Bulk modulus, density and volume per atom for a set of crystals of two elements

The bulk modulus, density and volume per atom were calculated for 13 crystals of two elements. The method is PBE+D3(BJ). The program is SIESTA.

| crystal | structure | bulk modulus (GPa) | density (g/cm³) | volume per atom (Å³) |
|---|---|---|---|---|
| MgO | rock salt | 155.3 | 3.53 | 9.471 |
| AlN | zinc blende | 195.1 | 3.24 | 10.498 |
| CdO | rock salt | 140.5 | 8.01 | 13.316 |
| InN | wurtzite | 123.6 | 6.61 | 16.172 |
| GaP | zinc blende | 86.2 | 4.07 | 20.540 |
| ZnSe | wurtzite | 63.1 | 5.14 | 23.297 |
| CdSe | P3_221 | 27.7 | 6.76 | 23.493 |
| LiBr | zinc blende | 22.3 | 2.94 | 24.507 |
| LiBr | wurtzite | 21.7 | 2.94 | 24.528 |
| InAs | wurtzite | 53.4 | 5.46 | 28.843 |
| ZnTe | zinc blende | 53.4 | 5.52 | 29.047 |
| CdSe | wurtzite | 51.5 | 5.45 | 29.155 |
| InSb | zinc blende | 44.0 | 5.53 | 35.526 |

Crystals with a larger volume per atom mostly have a lower bulk modulus. One exception is ZnTe. It has a larger volume per atom than CdSe (P3_221) (29.047 Å³ against 23.493 Å³), but a higher bulk modulus (53.4 GPa against 27.7 GPa). The volume per atom ranges from 9.471 Å³ for MgO to 35.526 Å³ for InSb.